The table below lists band gaps for 12 crystals that contain oxygen. These are calculated values, obtained with LDA using GPAW 26.7.0. All structures used here come from an earlier relaxation with PBEsol. Keep in mind that the average atomic mass is simply worked out from the formula and involves no calculation of the crystal.

| crystal | structure | mean atomic mass (u) | band gap (eV) |
|---|---|---|---|
| Li3VO4 | Pmn2_1 | 17.0 | 3.987 |
| BaTa2O6 | Pbam | 66.1 | 2.811 |
| KLiTa2O6 | Cmmm | 50.4 | 2.112 |
| WGe2SnO8 | Cmm2 | 48.0 | 0.000 |
| KLiTa2O6 | R32 | 50.4 | 2.479 |
| NaBiO3 | R-3 | 56.0 | 1.220 |
| CaRu2GeO6 | Fm-3m | 41.1 | 0.000 |
| TiV2WO8 | Pm | 38.5 | 0.000 |
| Si2GeSnO8 | Pm | 31.3 | 2.250 |
| Cd4SiGeO8 | P3m1 | 48.5 | 0.976 |
| ZrSi3O8 | P3 | 25.3 | 4.939 |
| Mn3O4 | I4_1/amd | 32.7 | 0.000 |

For these crystals, knowing the mean atomic mass does not help much in guessing the band gap. Splitting the table helps here: the 3 crystals that contain lithium average 2.859 eV in band gap, the others 1.355 eV.